**Volume per atom, density and formation energy of crystals of space group P6_3/mmc that contain indium, computed values**

For 11 crystals of space group P6_3/mmc that contain indium, the volume per atom, density and formation energy given here were obtained from MACE-MPA-0 calculations carried out with MACE. Unlike the other columns, the mean atomic mass is derived from the formula rather than calculated.

| crystal | volume per atom (Å³) | mean atomic mass (u) | density (g/cm³) | formation energy (eV/atom) |
|---|---|---|---|---|
| InAg2 | 19.78 | 110.19 | 9.25 | -0.01 |
| Gd2In | 28.94 | 143.11 | 8.21 | -0.38 |
| InSn2N | 21.78 | 91.56 | 6.98 | 0.31 |
| GaInO2 | 13.40 | 54.14 | 6.71 | -1.51 |
| V4InC3 | 11.04 | 44.33 | 6.67 | -0.45 |
| Ti2InGe | 19.18 | 70.80 | 6.13 | -0.20 |
| Zr2InSi | 22.44 | 81.34 | 6.02 | -0.46 |
| Zn4AlInO7 | 12.02 | 39.64 | 5.48 | -1.90 |
| Sc2In | 23.33 | 68.24 | 4.86 | -0.38 |
| LiInO2 | 14.00 | 38.44 | 4.56 | -1.75 |
| ScInS3 | 23.45 | 51.19 | 3.63 | -1.11 |

Among the entries, InAg2 has the highest density at 9.25 g/cm³, while ScInS3 has the lowest, at 3.63 g/cm³. In general, a higher density goes along with a higher mean atomic mass in this set. GaInO2 and Zr2InSi go against this: GaInO2 has the higher density of the two (6.71 g/cm³ against 6.02 g/cm³), yet its mean atomic mass is lower (54.14 u against 81.34 u). Density is the mean atomic mass over the volume per atom, so Zr2InSi can be less dense than GaInO2 while having heavier atoms only if they take up more room. They do, at 22.44 Å³ per atom against 13.40 Å³. The comparison of V4InC3 with Sc2In yields an exception too, because the density of V4InC3 is higher (6.67 g/cm³ against 4.86 g/cm³) and yet its mean atomic mass is lower, 44.33 u as opposed to 68.24 u for Sc2In. The atoms of Sc2In take up more room than those of V4InC3, 23.33 Å³ per atom compared with 11.04 Å³, and this is why Sc2In is the less dense crystal although its atoms are heavier. Density is simply mean atomic mass divided by volume per atom.